**Distance to the site's neighbours and maximum atomic spin moment across point defects in crystals that contain cobalt**

Below are 9 point defects in crystals that contain cobalt with their distance to the site's neighbours and maximum atomic spin moment, calculated with PBEsol using the unnamed code.

```
crystal	crystal structure	defect	mean distance to neighbours (Å)	max. spin moment of an atom (μB)
GaFeCo2	Heusler	Si-doped, cell of 32 atoms	2.39	2.8
FeCo2Ge	Heusler	25% Ni	2.46	2.8
Fe2CoGe	F-43m	Al-doped, cell of 32 atoms	2.45	2.7
LiCo2O4	Imma	Cu-doped, cell of 28 atoms	1.98	2.2
Co5Ir5Ru2	P3m1	6.67% Pt	2.63	1.7
Co	hcp	Li-doped, cell of 36 atoms	2.46	1.7
Co3Ag3Sb2	P4mm	12.5% Sn	2.89	1.6
Co3Si	P6_3/mmc	Al-doped, cell of 24 atoms	2.47	1.0
Ga4FeCo3	P4/mmm	6.25% Al	2.47	0.2
```

Where the distance to the site's neighbours is larger, the maximum atomic spin moment is usually smaller. The tendency does not hold for FeCo2Ge with 25% Ni and Cu-doped LiCo2O4. With 2.46 Å, FeCo2Ge with 25% Ni has a larger distance to the site's neighbours than Cu-doped LiCo2O4 (1.98 Å), while its maximum atomic spin moment, 2.8 μB, is larger than that of Cu-doped LiCo2O4 (2.2 μB).